Results for films with (110) faces that contain selenium: ionisation energy and mean nearest-neighbour distance

The ionisation energy and mean nearest-neighbour distance in this table rest on calculations with PBE in Quantum ESPRESSO 7.5 and cover 14 films with (110) faces that contain selenium.

| crystal | crystal structure | film | ionisation energy (eV) | mean nearest-neighbour distance (Å) |
|---|---|---|---|---|
| CaSe(110) | rock salt | 10.5 Å | 4.297 | 2.905 |
| Sr2SeS(110) | P4/mmm | 9.3 Å | 4.549 | 3.032 |
| Na2Se(110) | antifluorite | 19.4 Å | 4.601 | 2.931 |
| PbSe(110) | rock salt | 8.8 Å | 4.688 | 2.880 |
| InCuSe2(110) | I-42d | 8.3 Å | 4.997 | 2.440 |
| KAg3Se2(110) | C2/m | 8.5 Å | 5.005 | 2.638 |
| Pb6SeS5(110) | P2/m | 7.4 Å | 5.095 | 2.739 |
| Hg3Te2Se(110) | – | 14 Å, Se at the surface | 5.126 | 2.766 |
| Cd2TeSe(110) | – | 9 Å, Se at the surface | 5.382 | 2.693 |
| Cd5Te3Se2(110) | – | 12 Å, Se at the surface | 5.393 | 2.744 |
| CdSe(110) | zinc blende | 8.8 Å | 5.719 | 2.630 |
| ZnSe(110) | zinc blende | 8.1 Å | 5.724 | 2.428 |
| Si5Se2S8(110) | – | 10 Å, Se at the surface | 6.327 | 2.133 |
| Si4SeO7(110) | – | 12 Å, Se at the surface | 6.556 | 1.662 |

The table places Si4SeO7(110) at the top in ionisation energy with 6.556 eV and CaSe(110) at the bottom with 4.297 eV. As a rule, the mean nearest-neighbour distance is smaller where the ionisation energy is higher, with some exceptions. Cd5Te3Se2(110) runs against this trend. Its ionisation energy is higher than that of InCuSe2(110) (5.393 eV against 4.997 eV), yet its mean nearest-neighbour distance is larger (2.744 Å against 2.440 Å).